### Computed transverse speed of sound and Poisson's ratio of crystals that contain scandium

For 10 crystals that contain scandium, I calculated the transverse speed of sound and Poisson's ratio with r2SCAN in VASP 6.6.1, and the results are in the table below. The mean atomic mass in the table is not a calculated result. It follows directly from the formula.

| crystal | structure | transverse speed of sound (km/s) | Poisson's ratio | mean atomic mass (u) |
|---|---|---|---|---|
| Sc3AlN4 | P4/mmm | 6.4 | 0.189 | 27.23 |
| Sc3GaN4 | P4/mmm | 5.6 | 0.205 | 32.58 |
| YSc2AlN4 | P2/m | 5.4 | 0.223 | 32.73 |
| ScNbO4 | Cmmm | 4.5 | 0.297 | 33.64 |
| Sc2O3 | Pnma | 4.4 | 0.303 | 27.58 |
| ScWO4 | Cmmm | 3.7 | 0.316 | 48.80 |
| ScMnS2 | P4/mmm | 3.5 | 0.280 | 41.00 |
| CuScO2 | R-3m | 3.2 | 0.358 | 35.12 |
| ScInN2 | Pmm2 | 3.1 | 0.344 | 46.95 |
| ScTi | Pmma | 3.1 | 0.300 | 46.41 |

Crystals with a higher transverse speed of sound mostly have a lower mean atomic mass, though not in every case. Against this, YSc2AlN4 has a higher transverse speed of sound than Sc2O3 (5.4 km/s against 4.4 km/s), while its mean atomic mass is higher: 32.73 u against 27.58 u. Comparing ScWO4 with CuScO2 also breaks the pattern. With 3.7 km/s, ScWO4 has the higher transverse speed of sound of the two (against 3.2 km/s for CuScO2), while its mean atomic mass of 48.80 u is higher than the 35.12 u of CuScO2. A mean transverse speed of sound of 5.1 km/s holds for the 4 crystals that contain nitrogen, compared with 3.7 km/s for the others.